Table of density and mean nearest-neighbour distance for a set of crystals that contain lead

The table below lists the density and mean nearest-neighbour distance of 12 crystals that contain lead, as calculated with PET-OMAD-S+D3(BJ) in UPET 0.3.1.

```
crystal,structure,density (g/cm³),mean nearest-neighbour distance (Å)
CsPbBr2Cl,P4/mmm,4.8,3.069
CdPbTe2,P3m1,6.2,2.850
CdPbTeSe,P3m1,6.1,2.732
MgPbP2,I-42d,4.8,2.524
Zn5PbTe3Se3,P3m1,6.1,2.522
Ba2ZrPbO6,P4/mmm,7.5,2.257
PbF4,C2/c,7.4,2.189
ZrSnPb2O6,Amm2,8.7,2.127
ZrPbN2,P3m1,7.3,2.112
PbTiO3,cubic perovskite,8.5,2.108
ZrTiPb2O6,P4mm,8.3,2.062
PbF4,I4/mmm,6.4,2.053
```

The largest mean nearest-neighbour distance in the table belongs to CsPbBr2Cl (3.069 Å), the smallest to PbF4 (I4/mmm) (2.053 Å). The table shows a tendency for the mean nearest-neighbour distance to decrease as the density increases, though not without exceptions. The comparison of ZrSnPb2O6 with PbF4 (I4/mmm) runs against this tendency. Although the density of ZrSnPb2O6 is higher, at 8.7 g/cm³ compared with 6.4 g/cm³, its mean nearest-neighbour distance of 2.127 Å is larger than the 2.053 Å of PbF4 (I4/mmm).